## Computed Fermi velocity and density of states near the Fermi level across crystals with the half-Heusler structure

Using FLEUR with WC, we computed the Fermi velocity and density of states near the Fermi level for a set of 11 crystals with the half-Heusler structure, listed in the table that follows. The geometries used here come from an earlier relaxation with r2SCAN. One column, the mean atomic mass, is simply worked out from the formula rather than calculated.

| crystal | mean atomic mass (u) | mean Fermi velocity (×10⁵ m/s) | DOS within 0.2 eV of the Fermi level (states/eV per atom) |
|---|---|---|---|
| TiCoSi | 45 | 1.49 | 1.90 |
| LaPdSn | 121 | 1.87 | 1.73 |
| CoWSi | 90 | 2.23 | 1.41 |
| YPdSn | 105 | 2.77 | 1.16 |
| ScPdSn | 90 | 3.32 | 0.95 |
| NiSnSb | 100 | 6.53 | 0.64 |
| MgNiSb | 68 | 6.76 | 0.48 |
| ZnHgAs | 114 | 7.16 | 0.58 |
| InNiSb | 98 | 7.43 | 0.38 |
| ZnAuAs | 112 | 7.53 | 0.27 |
| ZnNiSb | 82 | 8.41 | 0.38 |

- The highest density of states near the Fermi level belongs to TiCoSi and the lowest density of states near the Fermi level to ZnAuAs, with 1.90 states/eV per atom and 0.27 states/eV per atom respectively.
- Sorting the table by density of states near the Fermi level shows that the Fermi velocity mostly goes the other way, so a higher density of states near the Fermi level tends to go with a lower Fermi velocity.
- Compare ZnHgAs with MgNiSb: the density of states near the Fermi level is higher for ZnHgAs (0.58 states/eV per atom against 0.48 states/eV per atom), while the Fermi velocity is higher (7.16 ×10⁵ m/s against 6.76 ×10⁵ m/s).
- A clean group trend shows up in ScPdSn 0.95 states/eV per atom, YPdSn 1.16 states/eV per atom, LaPdSn 1.73 states/eV per atom. As one element moves down its group, the density of states near the Fermi level goes up each time.
- Averaged over the 4 crystals that contain nickel, the density of states near the Fermi level is 0.47 states/eV per atom. For the others it is 1.14 states/eV per atom.